In this experiment 9 phosphorus-doped crystals were calculated with PBEsol in Quantum ESPRESSO, and their substitution energy and maximum gap near the Fermi level are set out below.

\begin{tabular}{lrrrr}
\hline
crystal & crystal structure & defect & substitution energy (eV) & max. gap near the Fermi level (eV) \\
\hline
Cu7AgO4 & P2/m & P-doped, cell of 24 atoms & 2.10 & 0.22 \\
ZnO & P4\_2/mnm & P-doped, cell of 32 atoms & 4.75 & 0.29 \\
SrTiO3 & cubic perovskite & P-doped, cell of 40 atoms & 8.45 & 0.54 \\
PtS & P4\_2/mmc & P-doped, +1.5\% biaxial strain in the (001) plane, cell of 32 atoms & 0.66 & 0.61 \\
Cd2SeS & Cm & P-doped, cell of 24 atoms & 2.19 & 0.54 \\
Ta2O5 & Cmmm & P-doped, cell of 28 atoms & 7.30 & 0.72 \\
KHS & Pmc2\_1 & P-doped, cell of 24 atoms & 2.85 & 1.63 \\
Ga2InN3 & R3 & P-doped, cell of 24 atoms & 0.89 & 0.78 \\
VCu3Se4 & P-43m & P-doped, cell of 32 atoms & 1.21 & 0.70 \\
\hline
\end{tabular}

As far as this table goes, the maximum gap near the Fermi level does not follow the substitution energy in any clear way. Defect energies are for neutral defects, with atoms exchanged with the pure elements.